# Computed band gap, effective hole mass and effective electron mass of crystals that contain selenium

The band gap, effective hole mass and effective electron mass given here for 18 crystals that contain selenium came from LDA calculations run in GPAW 26.7.0. The crystal structures had been relaxed with rev-vdW-DF2 before these calculations. Mean atomic masses were taken from the formulas, not from the calculations.

| crystal | band gap (eV) | mean atomic mass (u) | hole mass (mₑ) | electron mass (mₑ) |
|---|---|---|---|---|
| ZrHfSn2Se4S4 (P3m1) | 0.41 | 79.27 | 0.62 | 0.5 |
| Sn2Pb2Se3S (Pm) | 0.61 | 115.10 | 0.36 | 0.2 |
| Sn8Se5S3 (Cm) | 0.67 | 90.04 | 0.29 | 0.2 |
| MoSe2 (P6_3/mmc) | 0.80 | 84.63 | 0.99 | 0.6 |
| Ge2SeS (Amm2) | 0.37 | 64.07 | 0.11 | 0.2 |
| Mo2Te3Se (P-6m2) | 0.33 | 108.95 | 1.48 | 0.7 |
| Ge6Sn2Se7S (Cm) | 0.57 | 78.63 | 0.34 | 0.2 |
| Ge5Sn3Se5S3 (Pm) | 0.59 | 75.64 | 0.36 | 0.3 |
| WMo3Te6SeS (Pm) | 0.65 | 112.36 | 1.86 | 0.5 |
| WSe2 (P6_3/mmc) | 0.93 | 113.93 | 0.90 | 0.5 |
| W2TeSe3 (P3m1) | 0.82 | 122.03 | 1.05 | 0.5 |
| Ge6Sn2SeS7 (Cm) | 0.88 | 61.04 | 0.47 | 0.2 |
| Sn3Se5S (P3m1) | 0.36 | 87.01 | 0.62 | 0.3 |
| Sn8Se3S5 (Cm) | 0.70 | 84.18 | 0.34 | 0.2 |
| Ge3PbSe3S (Pm) | 0.56 | 86.76 | 0.39 | 0.3 |
| W2Te3Se (P-6m2) | 0.39 | 138.24 | 0.60 | 0.5 |
| W4Se7S (P3m1) | 0.78 | 110.02 | 1.09 | 0.5 |
| Ge4Se3S (Cc) | 0.68 | 69.94 | 0.61 | 0.2 |

A larger effective electron mass tended to go with a larger effective hole mass in this table. Ge5Sn3Se5S3 and Ge4Se3S did not fit this. The effective electron mass of Ge5Sn3Se5S3 was larger (0.3 mₑ against 0.2 mₑ), but its effective hole mass, 0.36 mₑ, was smaller than the 0.61 mₑ of Ge4Se3S. The 3 crystals that contain molybdenum averaged 1.44 mₑ in effective hole mass, while all other crystals averaged 0.54 mₑ.